## Calculated distance to the site's neighbours and change in volume per atom of point defects in crystals that contain indium

Below are the distance to the site's neighbours and change in volume per atom of 14 point defects in crystals that contain indium. All values were calculated at the SevenNet-l3i5 level with SevenNet.

| crystal | crystal structure | defect | mean distance to neighbours (Å) | change in volume (%) |
|---|---|---|---|---|
| Zr2InC | P6_3/mmc | 25% Al | 3.2113 | −1.3 |
| AlIn3O6 | R3 | 8.33% Ge | 2.0079 | −1.2 |
| AlGaInBP4 | Pm | Sn-doped, cell of 32 atoms | 2.4659 | −0.9 |
| In3Sb2P | P3m1 | 5.56% Ge | 2.6682 | −0.8 |
| In5Sb2As3 | Cm | 10% Hg | 2.6894 | −0.5 |
| Ga2In2Sb3As | Cm | Al-doped, cell of 32 atoms | 2.6784 | 0.2 |
| AlIn2P3 | P-3m1 | Ge-doped, cell of 24 atoms | 2.5642 | 0.3 |
| In | P6_3/mmc | 25% Sn | 3.3860 | 0.3 |
| YScAlInO6 | R3 | Zn-doped, cell of 40 atoms | 2.1258 | 2.3 |
| Al2GaInO6 | Cm | Zn-doped, cell of 30 atoms | 1.9626 | 2.3 |
| Ga3In2P5 | Cm | 11.1% Pb | 2.6711 | 2.7 |
| ScInCu2O4 | P-3m1 | Cl-doped, cell of 32 atoms | 2.1703 | 2.7 |
| In2PO5 | P-1 | F-doped, cell of 32 atoms | 1.6508 | 4.7 |
| ScInO3 | R-3 | 16.7% Cl | 2.8687 | 21.5 |

In this set of crystals, the distance to the site's neighbours and the change in volume per atom do not appear to be related in any clear way. The largest distance to the site's neighbours in the table belongs to In with 25% Sn (3.3860 Å), and the smallest to F-doped In2PO5 (1.6508 Å).